# Outward shift of the neighbours, maximum shift of a host atom, defect formation energy and gap between filled and empty levels of point defects in crystals that contain oxygen from calculation

The following table gives calculated values of outward shift of the neighbours, maximum shift of a host atom, defect formation energy and gap between filled and empty levels for 7 point defects in crystals that contain oxygen. The calculations were carried out in CP2K 2026.2 at the PBE level.

| crystal | crystal structure | defect | mean outward shift of neighbours (Å) | max. shift of a host atom (Å) | defect formation energy (eV) | gap between filled and empty levels (eV) |
|---|---|---|---|---|---|---|
| TaNbO5 | Amm2 | O vacancy (next to 1 Nb and 1 Ta), +2.4% biaxial strain in the (001) plane, cell of 27 atoms | 0.39 | 0.52 | 5.5 | 0.087 |
| HfTi3O8 | Immm | O vacancy (site 1 of 3), cell of 35 atoms | 0.29 | 0.33 | 5.3 | 0.000 |
| TiO2 | Pbcn | Ti vacancy, cell of 23 atoms | 0.17 | 0.33 | 5.6 | 0.041 |
| HfTiPb2O6 | Pmm2 | O vacancy (next to 1 Hf and 1 Ti), cell of 39 atoms | 0.14 | 0.23 | 4.8 | 0.750 |
| SrTiO3 | I4/mcm | Sr vacancy, cell of 39 atoms | 0.08 | 0.17 | 8.4 | 0.000 |
| ZrHfO4 | I4_1/a | Zr-on-Hf antisite, cell of 24 atoms | 0.03 | 0.03 | 0.5 | 4.227 |
| ZrHf3O8 | P2/m | Zr-on-Hf antisite (site 1 of 2), cell of 24 atoms | 0.02 | 0.03 | 0.6 | 3.687 |

Splitting the table into the 4 crystals that contain hafnium and the rest, we obtain mean maximum shift of a host atom values of 0.15 Å and 0.34 Å, respectively. The maximum shift of a host atom and the outward shift of the neighbours broadly rise together: crystals whose maximum shift of a host atom is larger usually also have a larger outward shift of the neighbours. The defect energies are for neutral defects, with atoms exchanged against the pure elements.